**Table of crystals of three elements with Debye temperature and elastic constant C33**

We calculate Debye temperature and elastic constant C33 for 12 crystals of three elements with PET-MAD-S 1.6, running UPET, and list the results below.

| crystal | elastic Debye temperature (K) | C33 (GPa) |
|---|---|---|
| Li6Mg5Al (P3m1) | 402 | 66.0 |
| KCaI3 (P4/mbm) | 141 | 40.7 |
| KAsTe2 (P4/mbm) | 140 | 61.1 |
| YSc2N3 (P-3m1) | 765 | 381.5 |
| CuSbS2 (P3m1) | 268 | 124.1 |
| Mg3SeS2 (I-4m2) | 325 | 68.0 |
| Sn5PbC6 (P3m1) | 429 | 267.1 |
| Na3SiH7 (P4/mbm) | 456 | 59.3 |
| Ga3As2P (P3m1) | 349 | 142.0 |
| Rb4ZnP2 (R-3m) | 150 | 36.5 |
| ZrHfN2 (P6_3/mmc) | 563 | 411.6 |
| Ta2Nb3C5 (R-3m) | 518 | 344.6 |

The Debye temperature spans from 140 K for KAsTe2 to 765 K for YSc2N3. The table shows the Debye temperature mostly following the elastic constant C33: higher elastic constant C33, higher Debye temperature. Compare CuSbS2 with Na3SiH7: the elastic constant C33 of CuSbS2 is higher (124.1 GPa against 59.3 GPa), and still its Debye temperature is lower, at 268 K against 456 K.